This table covers 16 nitrogen vacancies. Its columns give the maximum gap near the Fermi level and maximum shift of a host atom, computed with PBEsol using the unnamed plane-wave code.

| crystal | crystal structure | defect | max. gap near the Fermi level (eV) | max. shift of a host atom (Å) |
|---|---|---|---|---|
| Sc2InN3 | P-3m1 | N vacancy (next to 6 Sc), cell of 23 atoms | 0.31 | 0.06 |
| Ge3N4 | Fd-3m | N vacancy, cell of 27 atoms | 0.80 | 0.14 |
| Sn3N4 | P31c | N vacancy (site 2 of 4), cell of 27 atoms | 0.93 | 0.11 |
| Sc4InN5 | R-3m | N vacancy (site 3 of 3), cell of 29 atoms | 0.82 | 0.10 |
| YSc2In2N5 | C2/m | N vacancy (next to 3 In, 1 Sc and 2 Y), cell of 29 atoms | 0.80 | 0.14 |
| Si3N4 | I-43d | N vacancy, cell of 27 atoms | 1.87 | 0.08 |
| ScAl3Ga2N6 | Cm | N vacancy (site 2 of 6), cell of 35 atoms | 2.04 | 0.15 |
| NaScZn4N4 | P2/m | N vacancy (next to 1 Na, 2 Sc and 4 Zn), cell of 29 atoms | 1.49 | 0.26 |
| NaScNCl | R3m | N vacancy, cell of 51 atoms | 1.69 | 0.13 |
| Sc2GaInN4 | R-3m | N vacancy (next to 3 Ga and 3 Sc), cell of 31 atoms | 1.01 | 0.04 |
| SrN6 | Fddd | N vacancy (2-fold site), cell of 55 atoms | 3.46 | 0.60 |
| Sc6InN7 | C2/m | N vacancy (site 4 of 4), cell of 41 atoms | 0.82 | 0.09 |
| ScAlIn3N5 | R3m | N vacancy (site 2 of 5), cell of 29 atoms | 0.82 | 0.13 |
| BN | wurtzite | N vacancy, cell of 35 atoms | 3.44 | 0.09 |
| Li2MnN2 | P-3m1 | N vacancy, cell of 44 atoms | 0.20 | 0.12 |
| AlIn3N4 | P-43m | N vacancy, cell of 31 atoms | 1.40 | 0.32 |

Does the maximum gap near the Fermi level follow the maximum shift of a host atom? In this table, not in any clear way.